## Maximum gap near the Fermi level and maximum atomic spin moment for a set of point defects in crystals that contain magnesium

Below are 9 point defects in crystals that contain magnesium with their maximum gap near the Fermi level and maximum atomic spin moment, as calculated using GPAW 26.7.0 with r2SCAN.

| crystal | crystal structure | defect | max. gap near the Fermi level (eV) | max. spin moment of an atom (μB) |
|---|---|---|---|---|
| SrMg2N2 | P4mm | 25% Cu | 0.326 | 0.4 |
| Mg3TeSeS | Imm2 | As-doped, cell of 30 atoms | 1.788 | 0.3 |
| Mg2SiGeN4 | Pc | 12.5% S | 2.660 | 0.2 |
| Na2MgC2O6 | R-3 | Pb-doped, cell of 44 atoms | 2.709 | 0.1 |
| Mg4AsBr3Cl2 | P-62m | Mg vacancy (next to 2 As and 3 Br), cell of 29 atoms | 1.480 | 0.3 |
| Mg2Zn3O5 | R3m | Ag-doped, cell of 30 atoms | 1.362 | 0.3 |
| MgTe | wurtzite | Sb-doped, cell of 36 atoms | 2.597 | 0.2 |
| Mg4ZnCdO6 | Pm | Mg vacancy (site 2 of 4), cell of 23 atoms | 2.776 | 0.3 |
| MgZn3O4 | Pmm2 | Zn vacancy (site 2 of 2), cell of 31 atoms | 1.829 | 0.2 |

By and large, maximum gap near the Fermi level decreases as maximum atomic spin moment increases across these crystals. Against the tendency, the Mg vacancy in Mg4ZnCdO6 shows a larger maximum atomic spin moment than the Zn vacancy in MgZn3O4 (0.3 μB vs. 0.2 μB), while its maximum gap near the Fermi level is larger (2.776 eV vs. 1.829 eV). Of all entries, the Mg vacancy in Mg4ZnCdO6 has the largest maximum gap near the Fermi level at 2.776 eV, while SrMg2N2 with 25% Cu has the smallest at 0.326 eV.